This table collects calculated electronic permittivity and Poisson's ratio for 9 crystals that contain indium, obtained with PBEsol in Quantum ESPRESSO.

```
crystal    structure  electronic relative permittivity  Poisson's ratio
ScInN2      I4_1/amd                              9.49           0.2542
Al5InP6         P3m1                              8.72           0.2837
AlInS3           R3c                              8.36           0.3055
ScAl2InN4       R-3m                              7.63           0.2288
NaInS2          R-3m                              6.04           0.2493
Zn2InPN4         I-4                              5.99           0.2952
InB3N4         P-43m                              5.66           0.2699
ScInO3      P6_3/mmc                              4.67           0.3357
LiInO2      I4_1/amd                              4.40           0.2644
```

Sorting by electronic permittivity gives no clear order in Poisson's ratio. The Poisson's ratio ranges from 0.2288 for ScAl2InN4 to 0.3357 for ScInO3.